### Density of states near the Fermi level, volume per atom and formation energy of crystals that contain selenium

The density of states near the Fermi level, volume per atom and formation energy shown here for 6 crystals that contain selenium were obtained by calculation, with LAK as the method and VASP as the program.

```
crystal,structure,DOS within 0.2 eV of the Fermi level (states/eV per atom),volume per atom (Å³),formation energy (eV/atom)
YSe,rock salt,0.5,24.77,-1.8361
Sc2AsSe,R-3m,0.4,21.22,-1.5857
ZrSe,NiAs type,0.4,20.72,-1.2757
TiGeSe4,Cmmm,0.2,24.17,-0.4407
GeSnSe4,Cmmm,0.2,27.10,0.0205
Cd3SeO2,P-3m1,0.1,16.92,-0.9954
```

The density of states near the Fermi level and the formation energy tend to run against each other. Where the density of states near the Fermi level is higher, the formation energy is mostly lower. The tendency does not always hold. For GeSnSe4 the density of states near the Fermi level is 0.2 states/eV per atom, for Cd3SeO2 it is 0.1 states/eV per atom. The formation energy of GeSnSe4 is 0.0205 eV/atom, which is higher than the -0.9954 eV/atom of Cd3SeO2. The density of states near the Fermi level spans from 0.1 states/eV per atom for Cd3SeO2 up to 0.5 states/eV per atom for YSe.